## Worked example: the work function and density of states near the Fermi level of films that contain molybdenum

Here we look at 8 films that contain molybdenum. Their work function and density of states near the Fermi level, as listed below, are results of calculations with rev-vdW-DF2, performed in CP2K 2026.2. The crystal structures used here had previously been relaxed with r2SCAN.

```
crystal          crystal structure    film  work function (eV)  DOS within 0.2 eV of the Fermi level (states/eV per atom)
WMo2C3(010)                     Cm   8.7 Å               4.475                                                        0.4
WMoN2(11-20)                 P-6m2   8.5 Å               4.687                                                        0.5
MoB2(11-20)                 P6/mmm  13.6 Å               5.449                                                        0.5
W2MoSi4Ge2(100)               Fmm2   4.6 Å               4.881                                                        0.6
WMo5(100)                     C2/m  15.4 Å               4.418                                                        0.7
Ag2Mo3(100)                   C2/m  20.4 Å               4.424                                                        0.7
Ta5W4Mo(101)                P4/mmm  12.6 Å               4.218                                                        0.7
TaWMo(100)                    Fmm2   6.4 Å               4.237                                                        1.4
```

Of the crystals in the table, MoB2(11-20) has the largest work function, 5.449 eV, and Ta5W4Mo(101) has the smallest, 4.218 eV. There is a general tendency for the density of states near the Fermi level to be lower where the work function is larger. The tendency does not hold for every pair. Compare W2MoSi4Ge2(100) and WMo2C3(010): W2MoSi4Ge2(100) has the larger work function (4.881 eV against 4.475 eV), while its density of states near the Fermi level is higher (0.6 states/eV per atom against 0.4 states/eV per atom).